### Computed density of states near the Fermi level and Fermi velocity of selected crystals of two elements

Listed are 6 crystals of two elements together with their density of states near the Fermi level and Fermi velocity. The values were calculated in VASP 6.6.1 with rev-vdW-DF2. All structures used here were previously relaxed with r2SCAN. No calculation enters the mean atomic mass, which is determined by the formula of each crystal.

| crystal | DOS within 0.2 eV of the Fermi level (states/eV per atom) | mean atomic mass (u) | mean Fermi velocity (×10⁵ m/s) |
|---|---|---|---|
| CsO2 (I4/mmm) | 2.28 | 55 | 1.0 |
| ZrAg (P4/nmm) | 0.58 | 100 | 4.8 |
| HfRh3 (Cu3Au type) | 0.90 | 122 | 4.3 |
| LaSe (rock salt) | 0.65 | 109 | 6.3 |
| RhRu (C2/m) | 1.16 | 102 | 4.1 |
| Ba2N (R-3m) | 0.64 | 96 | 2.8 |

- A tendency can be seen for the Fermi velocity to be higher in those crystals whose mean atomic mass is higher.
- The tendency does not hold for HfRh3 and ZrAg. With a mean atomic mass of 122 u, HfRh3 exceeds ZrAg (100 u) in this respect, but its Fermi velocity of 4.3 ×10⁵ m/s is lower than that of ZrAg, which is 4.8 ×10⁵ m/s.
- The highest Fermi velocity in the table belongs to LaSe (6.3 ×10⁵ m/s), the lowest to CsO2 (1.0 ×10⁵ m/s).